### Crystals of space group Cm: density and volume per atom

The following 8 crystals of space group Cm were calculated with SevenNet-l3i5 in SevenNet, and the table reports their density and volume per atom. The mean atomic mass requires no calculation beyond the chemical formula of each crystal.

```
crystal        mean atomic mass (u)  density (g/cm³)  volume per atom (Å³)
Y3Sc4N7                          39             4.97                  13.0
MgZn4CdO6                        41             5.23                  13.1
AlGaIn2N4                        48             5.89                  13.5
NbVO5                            32             3.84                  13.8
Ni2PdPtIr4Si8                    88            10.34                  14.2
InAuPd3                         126            12.19                  17.2
Ga4SbAs3                         78             5.14                  25.2
Ga4Sb2AsP                        79             5.10                  25.6
```

Taken as a whole, the entries with a larger volume per atom also show a higher mean atomic mass in most cases. A case that does not fit is the comparison of NbVO5 (volume per atom 13.8 Å³, mean atomic mass 32 u) with MgZn4CdO6 (volume per atom 13.1 Å³, mean atomic mass 41 u), where the larger volume per atom is accompanied by a lower mean atomic mass.

Not every crystal considered here is necessarily one that can be made, and calculations of this kind do not settle the question. Some exist only on paper.